# Crystals of space group P2_1/m: bulk modulus and lattice parameter b

Below are bulk modulus and lattice parameter b for 10 crystals of space group P2_1/m. The values come from PET-MAD-S 1.6+D3(BJ) calculations run in UPET. Unlike the other columns, the mean atomic mass needs no calculation. The formula fixes it.

```
crystal    bulk modulus (GPa)   b (Å)  mean atomic mass (u)
AlB3P2N2                   52  2.9738                 18.67
Ge2SnN4                   164  3.1782                 45.71
GeSn2N4                   140  3.3015                 52.30
Mo2TeSe2S                  35  3.3200                 84.92
W2TeSe3                    42  3.3514                122.03
HfTiN2Cl2                  47  3.3694                 54.21
TiS3                       41  3.3789                 36.01
ZrS3                       38  3.6328                 46.85
Sb2SeSI2                   20  4.1156                101.39
MgCdI4                     12  4.3559                107.39
```

Crystals with a higher bulk modulus mostly have a smaller lattice parameter b. The tendency does not always hold. For HfTiN2Cl2, the bulk modulus is higher than for Mo2TeSe2S (47 GPa against 35 GPa), and still its lattice parameter b is larger (3.3694 Å against 3.3200 Å). Split the table into the 4 crystals that contain nitrogen and the rest. The mean bulk modulus is 101 GPa in the first group and 31 GPa in the second. Ge2SnN4 has the highest bulk modulus in the table, 164 GPa. MgCdI4 has the lowest, 12 GPa.